**Table of band gap and formation energy for crystals of space group R3**

For this report I calculated the band gap and formation energy of 8 crystals of space group R3 with PBEsol, using GPAW 26.7.0, and the results are collected in the table. I added the mean atomic mass for comparison. It is taken from the formula and is not an output of the calculations.

```
crystal         band gap (eV)  mean atomic mass (u)  formation energy (eV/atom)
MnNiO3                  0.383                  32.3                       -1.31
Pt3Te4S2                0.000                 128.9                       -0.38
Ti3InO6                 0.000                  35.4                       -2.54
GaAu4Sn                 0.000                 162.7                       -0.07
MgHgSi2O6               2.163                  37.7                       -2.21
Zn2Cd2Ge3SnO12          1.633                  44.2                       -1.56
ScAl5N6                 3.780                  22.0                       -1.46
InNi2BiO6               0.000                  53.7                       -1.07
```

There is a rough trend in the table. The crystals with a higher mean atomic mass usually have a smaller band gap. An example that breaks the pattern is MgHgSi2O6 compared with MnNiO3. Its mean atomic mass (37.7 u) is higher than that of MnNiO3 (32.3 u), and still its band gap (2.163 eV) is larger than the 0.383 eV of MnNiO3.